## Silver-doped crystals: calculated distance to the site's neighbours and change in volume per atom

This table lists 16 silver-doped crystals together with their distance to the site's neighbours and change in volume per atom, each computed with PET-MAD-S 1.6 as implemented in UPET.

```
crystal	crystal structure	defect	mean distance to neighbours (Å)	change in volume (%)
CoSi2	fluorite	Ag-doped, cell of 24 atoms	2.513	4.406
Ba2CuHgO4	P4/mmm	Ag-doped, cell of 32 atoms	2.087	2.590
Cu2ZnSnS4	I-42m	Ag-doped, cell of 32 atoms	2.499	1.153
TaAlRu2	P4/mmm	Ag-doped, cell of 32 atoms	2.900	0.822
Al2NiRu	P4/mmm	Ag-doped, cell of 32 atoms	2.760	0.771
ThAl2Au2	P4/nmm	Ag-doped, cell of 30 atoms	2.598	0.356
NbN	WC type	Ag-doped, cell of 54 atoms	2.379	0.264
Al	fcc	Ag-doped, cell of 27 atoms	2.825	0.130
CuAuSn2	R3	Ag-doped, cell of 24 atoms	2.795	0.013
Mo	bcc	Ag-doped, cell of 32 atoms	2.791	-0.012
CdPb3Te4	R-3m	Ag-doped, cell of 32 atoms	3.087	-0.523
Cd	hcp	Ag-doped, cell of 36 atoms	3.094	-1.226
In	bcc	Ag-doped, cell of 32 atoms	3.024	-1.275
Au2Bi	cubic Laves	Ag-doped, cell of 24 atoms	3.294	-1.348
Li7Mg	P-6m2	Ag-doped, cell of 48 atoms	2.946	-2.150
Y	fcc	Ag-doped, cell of 27 atoms	3.516	-2.949
```

The distance to the site's neighbours and the change in volume per atom broadly move in opposite directions: where the former is larger, the latter is usually smaller. Ag-doped TaAlRu2 and Ag-doped NbN run counter to this tendency. The distance to the site's neighbours of Ag-doped TaAlRu2 (2.900 Å) exceeds that of Ag-doped NbN (2.379 Å), whereas the change in volume per atom of Ag-doped TaAlRu2 (0.822 %) is larger than that of Ag-doped NbN (0.264 %). The tendency is broken too by Ag-doped Cd relative to Ag-doped Li7Mg: despite the larger distance to the site's neighbours of Ag-doped Cd (3.094 Å, against 2.946 Å for Ag-doped Li7Mg), the change in volume per atom of Ag-doped Cd (-1.226 %) is larger than that of Ag-doped Li7Mg (-2.150 %). Averaged over the 3 crystals that contain copper, the distance to the site's neighbours is 2.460 Å. For the other crystals the mean is 2.902 Å. Ag-doped CoSi2 and Ag-doped Cu2ZnSnS4 have nearly the same distance to the site's neighbours (2.513 Å and 2.499 Å) but clearly different values of the change in volume per atom (4.406 % and 1.153 %). The largest distance to the site's neighbours in the table belongs to Ag-doped Y (3.516 Å), and the smallest to Ag-doped Ba2CuHgO4 (2.087 Å).